What follows is a table of outward shift of the neighbours and maximum shift of a host atom for 11 point defects in crystals that contain antimony, computed with PBEsol in the unnamed plane-wave code.

```json
[
  {"crystal": "InBiSbAs", "crystal structure": "R3m", "defect": "Bi-on-As antisite, cell of 28 atoms", "mean outward shift of neighbours (Å)": 0.218, "max. shift of a host atom (Å)": 0.278},
  {"crystal": "Mo6SbS8", "crystal structure": "R-3", "defect": "S vacancy (next to 4 Mo), cell of 29 atoms", "mean outward shift of neighbours (Å)": 0.021, "max. shift of a host atom (Å)": 2.747},
  {"crystal": "Hf2AgSb3", "crystal structure": "P-4m2", "defect": "Ag-on-Hf antisite, cell of 24 atoms", "mean outward shift of neighbours (Å)": 0.017, "max. shift of a host atom (Å)": 0.181},
  {"crystal": "AlGaSbP", "crystal structure": "Cm", "defect": "Al-on-Ga antisite, −1.5% biaxial strain in the (10-10) plane, cell of 36 atoms", "mean outward shift of neighbours (Å)": 0.010, "max. shift of a host atom (Å)": 0.035},
  {"crystal": "Ca3Ag3SbAs2", "crystal structure": "P-62m", "defect": "Ag-on-Ca antisite, cell of 27 atoms", "mean outward shift of neighbours (Å)": -0.037, "max. shift of a host atom (Å)": 0.418},
  {"crystal": "Ge2BiSbTe5", "crystal structure": "Cm", "defect": "Te vacancy (site 4 of 5), cell of 35 atoms", "mean outward shift of neighbours (Å)": -0.071, "max. shift of a host atom (Å)": 0.738},
  {"crystal": "In7Sb2As5", "crystal structure": "Immm", "defect": "In vacancy (site 3 of 4), cell of 27 atoms", "mean outward shift of neighbours (Å)": -0.077, "max. shift of a host atom (Å)": 0.231},
  {"crystal": "ThSbSe", "crystal structure": "P4/nmm", "defect": "Sb vacancy, cell of 23 atoms", "mean outward shift of neighbours (Å)": -0.078, "max. shift of a host atom (Å)": 0.185},
  {"crystal": "AlInSbN", "crystal structure": "P3m1", "defect": "Sb-on-Al antisite, cell of 36 atoms", "mean outward shift of neighbours (Å)": -0.083, "max. shift of a host atom (Å)": 0.307},
  {"crystal": "GaSb", "crystal structure": "zinc blende", "defect": "Ga-on-Sb antisite, cell of 32 atoms", "mean outward shift of neighbours (Å)": -0.185, "max. shift of a host atom (Å)": 0.185},
  {"crystal": "Al6InSb7", "crystal structure": "R3m", "defect": "Sb vacancy (site 1 of 7), cell of 41 atoms", "mean outward shift of neighbours (Å)": -0.350, "max. shift of a host atom (Å)": 0.845}
]
```

I could not find any clear connection between the maximum shift of a host atom and the outward shift of the neighbours in these crystals. The maximum shift of a host atom ranges from 0.035 Å for the Al-on-Ga antisite in AlGaSbP up to 2.747 Å for the S vacancy in Mo6SbS8.